The shear modulus, volume per atom and Debye temperature reported here for 10 crystals of space group Cm that contain nitrogen are calculated values. I obtained them with PET-MAD-S 1.6, as implemented in UPET, and list them in the table.

```
crystal        shear modulus (GPa)  volume per atom (Å³)  elastic Debye temperature (K)
Hf2Nb3CN4                   136.71                  11.4                         536.97
Zr3HfTiN5                   134.25                  11.6                         591.38
Zr3Hf2TiN6                  134.19                  11.6                         560.29
Nb3VN5                      132.63                  10.8                         659.35
YScN2                       132.40                  13.0                         705.95
AlGa2In3N6                   79.35                  13.2                         501.36
Sc5InN6                      67.67                  13.5                         552.21
YAlIn2N4                     51.43                  14.7                         410.79
Al6GaAs6N                    44.44                  20.6                         402.02
NaLi2Sc3N3Cl3                43.12                  14.8                         510.47
```

Crystals with a larger volume per atom tend to have a lower shear modulus, although the trend is not strict. This does not hold for Zr3HfTiN5 and Nb3VN5. Although Zr3HfTiN5 has the larger volume per atom (11.6 Å³ against 10.8 Å³), its shear modulus (134.25 GPa) is higher than that of Nb3VN5 (132.63 GPa).

At 20.6 Å³, the volume per atom of Al6GaAs6N is the largest in the table. The smallest volume per atom, 10.8 Å³, belongs to Nb3VN5. Of the crystals in the table, 3 contain aluminium. Their volume per atom averages 16.2 Å³, against 12.4 Å³ for all others. The crystals YScN2 and AlGa2In3N6 have nearly the same volume per atom, 13.0 Å³ and 13.2 Å³, yet their shear moduli differ clearly, 132.40 GPa against 79.35 GPa.